Crystals of two elements: calculated density of states near the Fermi level, Fermi velocity and volume per atom

The following table summarizes calculated density of states near the Fermi level, Fermi velocity and volume per atom for 12 crystals of two elements. The calculations employed PBEsol+D3(BJ) as implemented in GPAW.

\begin{tabular}{lrrrr}
\hline
crystal & structure & DOS within 0.2 eV of the Fermi level (states/eV per atom) & mean Fermi velocity (×10⁵ m/s) & volume per atom (Å³) \\
\hline
MgAg & CsCl type & 0.3 & 13.4 & 16.7 \\
BP & rock salt & 0.4 & 10.8 & 9.6 \\
GaSe & P6\_3/mmc & 0.4 & 6.8 & 23.2 \\
CuCl2 & fluorite & 1.4 & 2.0 & 17.8 \\
SrGa2 & P6/mmm & 0.5 & 5.3 & 24.2 \\
LiCd & Fd-3m & 0.3 & 10.8 & 16.8 \\
Cu3Au & Cu3Au type & 0.3 & 8.6 & 12.4 \\
LiGa & Fd-3m & 0.2 & 5.0 & 14.0 \\
GaAu2 & I4/mmm & 0.3 & 10.7 & 16.2 \\
GeC & NiAs type & 0.3 & 6.8 & 10.2 \\
GaSe & zinc blende & 0.8 & 4.1 & 27.0 \\
Al2Pb & CdI2 type & 0.5 & 12.3 & 21.0 \\
\hline
\end{tabular}

In general, the volume per atom is larger where the density of states near the Fermi level is higher, although the relation is not strict. One departure from the trend concerns BP and MgAg: the density of states near the Fermi level of BP is higher (0.4 states/eV per atom versus 0.3 states/eV per atom), yet its volume per atom (9.6 Å³) is smaller than that of MgAg (16.7 Å³). A comparable exception arises for CuCl2 and SrGa2. The higher density of states near the Fermi level belongs to CuCl2 (1.4 states/eV per atom, compared with 0.5 states/eV per atom for SrGa2), but the volume per atom of CuCl2, 17.8 Å³, is smaller than that of SrGa2, 24.2 Å³. Of all entries, GaSe (zinc blende) shows the largest volume per atom, 27.0 Å³, whereas the volume per atom of BP, 9.6 Å³, is the smallest.